We ran PBE calculations in the unnamed plane-wave code on 7 crystals that contain yttrium and collected their elastic constant C44 and effective hole mass in the table below.

| crystal | structure | C44 (GPa) | hole mass (mₑ) |
|---|---|---|---|
| YGaIn2O6 | R3 | 54.94 | 1.9 |
| YGa2N3 | P-3m1 | 73.71 | 0.7 |
| YInN2 | P4/nmm | 112.49 | 0.7 |
| LaYAl2O6 | P-3m1 | 112.75 | 1.8 |
| YScAlN3 | P3m1 | 112.89 | 0.4 |
| Y2ScInN4 | I4/mmm | 122.19 | 0.3 |
| Y2ScAlN4 | I4/mmm | 138.51 | 0.4 |

Of all the entries, YGaIn2O6 has the largest effective hole mass, at 1.9 mₑ, and Y2ScInN4 has the smallest, at 0.3 mₑ. The effective hole mass and the elastic constant C44 mostly move in opposite directions here, with a few crystals out of step. For LaYAl2O6 and YGa2N3 the rule breaks down. The effective hole mass is 1.8 mₑ for LaYAl2O6 and 0.7 mₑ for YGa2N3, while the elastic constant C44 is 112.75 GPa for LaYAl2O6 and 73.71 GPa for YGa2N3, so the elastic constant C44 of LaYAl2O6 is higher. The 3 crystals that contain scandium have a mean effective hole mass of 0.4 mₑ. The others average 1.3 mₑ.